### Crystals of space group R-3m that contain nitrogen, calculated lattice parameter a, Fermi velocity and formation energy

Values of lattice parameter a, Fermi velocity and formation energy are given for 9 crystals of space group R-3m that contain nitrogen. All were obtained from r2SCAN calculations performed with the unnamed plane-wave code.

```
crystal  a (Å)  mean Fermi velocity (×10⁵ m/s)  formation energy (eV/atom)
InCu2N    3.15                             5.8                      0.5143
Ba2N      4.01                             3.2                     −0.5931
Sr2N      3.84                             5.2                     −0.6890
Ca2N      3.59                             5.2                     −0.8983
TiWN2     2.99                             6.2                     −0.9372
TiMoN2    2.99                             5.4                     −1.0899
TiTaN2    3.05                             8.2                     −1.4952
HfTiN2    3.12                             6.5                     −1.8942
ZrHfN2    3.21                             8.6                     −1.9243
```

Where the formation energy is higher, the Fermi velocity is mostly lower. Although InCu2N has a higher formation energy than Ca2N (0.5143 eV/atom and −0.8983 eV/atom), its Fermi velocity of 5.8 ×10⁵ m/s is higher than the 5.2 ×10⁵ m/s of Ca2N. The highest and lowest values of the Fermi velocity are those of ZrHfN2 (8.6 ×10⁵ m/s) and Ba2N (3.2 ×10⁵ m/s).